For 13 crystals that contain tin we calculated the mean nearest-neighbour distance, density and density of states near the Fermi level with r2SCAN in the unnamed plane-wave code, and the table collects the results. Unlike the other columns, the mean atomic mass is fixed by the formula alone.

| crystal | mean nearest-neighbour distance (Å) | density (g/cm³) | mean atomic mass (u) | DOS within 0.2 eV of the Fermi level (states/eV per atom) |
|---|---|---|---|---|
| Si4Ge4SnC (Imm2) | 2.3083 | 4.416 | 53.36 | 0.083 |
| CdGe2SnP4 (I-4) | 2.4283 | 4.509 | 62.53 | 0.291 |
| SiGeSn (P3m1) | 2.5161 | 4.717 | 73.14 | 0.020 |
| Si2Sn (I4/mmm) | 2.6376 | 4.932 | 58.29 | 0.450 |
| Ge2Sn3 (R-3m) | 2.6711 | 5.467 | 100.28 | 0.138 |
| SnSe (CsCl type) | 3.1766 | 6.651 | 98.84 | 0.463 |
| Sn2O (CdI2 type) | 2.4818 | 7.133 | 84.47 | 0.373 |
| Ni3Sn2O2 (R-3m) | 2.0979 | 7.265 | 63.64 | 0.370 |
| Al2SnPbO6 (P4/mmm) | 1.9928 | 7.633 | 47.59 | 0.117 |
| InSnBi (I4mm) | 3.3081 | 8.575 | 147.50 | 0.511 |
| In2Au2SnSb (R3m) | 2.8594 | 9.641 | 144.01 | 0.306 |
| Ag5AuSn2 (Pm) | 2.9417 | 10.727 | 121.72 | 0.257 |
| NiPd2Sn (Heusler) | 2.6930 | 10.776 | 97.56 | 0.559 |

The mean atomic mass and the mean nearest-neighbour distance mostly go up together here. Where the mean atomic mass is higher, the mean nearest-neighbour distance is usually larger too. Sn2O and Si2Sn go against the trend. Sn2O has the higher mean atomic mass of the two (84.47 u versus 58.29 u), but its mean nearest-neighbour distance of 2.4818 Å is smaller than the 2.6376 Å we get for Si2Sn.